Table of work function and density of states near the Fermi level: films with (0001) faces

The work function and density of states near the Fermi level below were calculated for 14 films with (0001) faces with PBE, using GPAW. Structures were relaxed beforehand with PBEsol.

| crystal | crystal structure | film | work function (eV) | DOS within 0.2 eV of the Fermi level (states/eV per atom) |
|---|---|---|---|---|
| Sc(0001) | hcp | 7.6 Å | 3.5 | 2.58 |
| Ti(0001) | P6/mmm | 7.5 Å | 3.7 | 1.52 |
| Zr2Ta3(0001) | R-3m | 14.6 Å | 3.1 | 1.51 |
| CoIr(0001) | – | 8 Å, Ir at the surface | 5.4 | 1.10 |
| CuRh(0001) | – | 8 Å, Rh at the surface | 5.5 | 0.99 |
| Co(0001) | hcp | 11.9 Å | 5.0 | 0.82 |
| NbSi2(0001) | P6_422 | 8.8 Å | 4.0 | 0.77 |
| TaMo4(0001) | R-3m | 18.2 Å | 4.0 | 0.68 |
| TaSiGe(0001) | P3_212 | 11.1 Å | 4.2 | 0.68 |
| ReW2Mo4(0001) | – | 13 Å, Re at the surface | 4.4 | 0.65 |
| TaGe2(0001) | P6_222 | 4.5 Å | 4.3 | 0.54 |
| Pb(0001) | hcp | 11.7 Å | 3.7 | 0.51 |
| Rh3Si2(0001) | P-3m1 | 15.1 Å | 4.6 | 0.45 |
| ScZn3(0001) | P6_3/mmc | 8.6 Å | 3.9 | 0.42 |

The density of states near the Fermi level does not follow the work function in any clear way. The work function is largest for CuRh(0001), at 5.5 eV, and smallest for Zr2Ta3(0001), at 3.1 eV.